## Calculated distance to the site's neighbours and maximum gap near the Fermi level of point defects in crystals that contain titanium

For 10 point defects in crystals that contain titanium, the distance to the site's neighbours and maximum gap near the Fermi level were calculated with PBEsol using VASP 6.6.1. The results are given in the table.

```
crystal,crystal structure,defect,mean distance to neighbours (Å),max. gap near the Fermi level (eV)
NaLaTi2O6,I-42m,25% Nb,1.98,2.296
TiO2,P4_2/mnm,"N-doped, cell of 24 atoms",1.99,1.212
BaTiO3,cubic perovskite,"Nb-doped, cell of 40 atoms",2.00,1.789
BaSrTi2O6,Amm2,"Zr-doped, cell of 30 atoms",2.07,2.122
TiSnPb2O6,R3m,"Sb-doped, cell of 30 atoms",2.08,2.337
SrTiO3,cubic perovskite,25% In,2.09,2.665
ZrHf2TiO8,P-42m,"Ta-doped, cell of 24 atoms",2.15,3.335
Sr2ZrTiO6,I4/m,8.33% F,2.18,2.912
TiCoSb,R3m,"12.5% Fe, −2% biaxial strain in the (111) plane",2.50,0.969
ZrTiPd2Sn2,P-4m2,12.5% Cu,2.66,0.352
```

Ta-doped ZrHf2TiO8 has the largest maximum gap near the Fermi level of all entries, 3.335 eV, while ZrTiPd2Sn2 with 12.5% Cu has the smallest maximum gap near the Fermi level, 0.352 eV. Within this table, the distance to the site's neighbours cannot be inferred from the maximum gap near the Fermi level. The two show no clear trend. Averaged over the 3 crystals that contain strontium, the maximum gap near the Fermi level is 2.566 eV, while the other crystals give a mean of 1.756 eV.